### Degree of spin polarisation near the Fermi level and maximum atomic spin moment of crystals that contain manganese

Table 1 lists the degree of spin polarisation near the Fermi level and maximum atomic spin moment of 12 crystals that contain manganese. I calculated all values with r2SCAN in VASP 6.6.1. For the geometries, I used structures relaxed beforehand with a different method, LDA.

<table>
<tr><th>crystal</th><th>structure</th><th>degree of spin polarisation (%)</th><th>max. spin moment of an atom (μB)</th></tr>
<tr><td>MnFeCo6</td><td>P4/mmm</td><td>28.7</td><td>2.914</td></tr>
<tr><td>MnZn3Be3Co</td><td>P-4m2</td><td>19.9</td><td>3.015</td></tr>
<tr><td>MnFeNiPt</td><td>Cmmm</td><td>13.0</td><td>3.476</td></tr>
<tr><td>MgMn2BiSb</td><td>P3m1</td><td>2.6</td><td>2.726</td></tr>
<tr><td>Mn2Fe5Co3</td><td>P4/mmm</td><td>45.0</td><td>2.897</td></tr>
<tr><td>MnPdGe</td><td>P-62m</td><td>9.5</td><td>3.674</td></tr>
<tr><td>MnFe2NiB4</td><td>Pm</td><td>19.6</td><td>1.992</td></tr>
<tr><td>TaMnAlPt</td><td>F-43m</td><td>67.4</td><td>0.956</td></tr>
<tr><td>MnSiSb2</td><td>P3m1</td><td>29.4</td><td>3.794</td></tr>
<tr><td>LaMn2BiSb</td><td>P3m1</td><td>0.4</td><td>3.958</td></tr>
<tr><td>MnAuC2O6</td><td>R-3</td><td>100.0</td><td>4.003</td></tr>
<tr><td>MnFeNi6</td><td>P4/mmm</td><td>39.7</td><td>3.522</td></tr>
</table>

At 4.003 μB, the maximum atomic spin moment of MnAuC2O6 is the largest in the table. The smallest maximum atomic spin moment, 0.956 μB, belongs to TaMnAlPt. I see no systematic connection between the maximum atomic spin moment and the degree of spin polarisation near the Fermi level in these data.